11 crystals that contain aluminium listed. Their entropy at 298 K and Young's modulus were calculated with PET-OMAD-S, run in UPET. The mean atomic mass column comes from the formula, not from the calculations.

| crystal | structure | entropy at 298 K (J/(K·mol of atoms)) | Young's modulus (GPa) | mean atomic mass (u) |
|---|---|---|---|---|
| GaAlN2 | P4/mmm | 15.0 | 411 | 31.2 |
| Al2NiRu | Heusler | 23.8 | 232 | 53.4 |
| TiAl | P4/mmm | 24.3 | 156 | 37.4 |
| LiAl2Ir | Heusler | 24.8 | 145 | 63.3 |
| ZrAl | P4/mmm | 29.0 | 136 | 59.1 |
| Al2CuAu | P2/m | 33.9 | 131 | 78.6 |
| LuAl3 | Cu3Au type | 29.7 | 127 | 64.0 |
| Al2PN | P3m1 | 17.7 | 119 | 24.7 |
| HfAlCu2 | Heusler | 35.0 | 115 | 83.1 |
| Al2SbAs | P3m1 | 31.3 | 75 | 62.7 |
| ZnAlGaSe4 | I-4 | 34.8 | 64 | 68.3 |

Entropy at 298 K and Young's modulus tend to move in opposite directions here. There are exceptions. LiAl2Ir and Al2PN go against this. Entropy at 298 K: 24.8 J/(K·mol of atoms) for LiAl2Ir, 17.7 J/(K·mol of atoms) for Al2PN. Young's modulus: 145 GPa for LiAl2Ir, 119 GPa for Al2PN. So LiAl2Ir has the higher entropy at 298 K but the higher Young's modulus.